Below, the table shows the lattice parameter c, longitudinal speed of sound and elastic constant C11 of 11 crystals with the wurtzite structure, as we calculate them with PBEsol in SIESTA 5.4.2. The mean atomic mass does not come from the calculations. It follows directly from the chemical formula.

| crystal | mean atomic mass (u) | c (Å) | longitudinal speed of sound (km/s) | C11 (GPa) |
|---|---|---|---|---|
| GaN | 41.87 | 5.21 | 7.30 | 333 |
| GaAs | 72.32 | 6.62 | 4.88 | 130 |
| ZnO | 40.69 | 5.19 | 5.95 | 227 |
| CdO | 64.20 | 5.59 | 4.26 | 142 |
| AlSb | 74.37 | 7.18 | 4.70 | 96 |
| HgTe | 164.09 | 7.52 | 2.95 | 68 |
| GaSb | 95.74 | 7.14 | 4.06 | 95 |
| InP | 72.90 | 6.85 | 4.79 | 111 |
| MgS | 28.18 | 6.45 | 6.20 | 81 |
| InSb | 118.29 | 7.60 | 3.54 | 73 |
| CdTe | 120.00 | 7.52 | 3.24 | 61 |

Most crystals follow one pattern here: the higher the elastic constant C11, the smaller the lattice parameter c. AlSb does not follow this trend. Its elastic constant C11 is higher than that of MgS (96 GPa against 81 GPa), but its lattice parameter c is larger (7.18 Å against 6.45 Å).

The elastic constant C11 ranges from 61 GPa for CdTe up to 333 GPa for GaN. We see a steady fall of the elastic constant C11 along AlSb 96 GPa, GaSb 95 GPa, InSb 73 GPa, where each step swaps one element for the next heavier member of its group.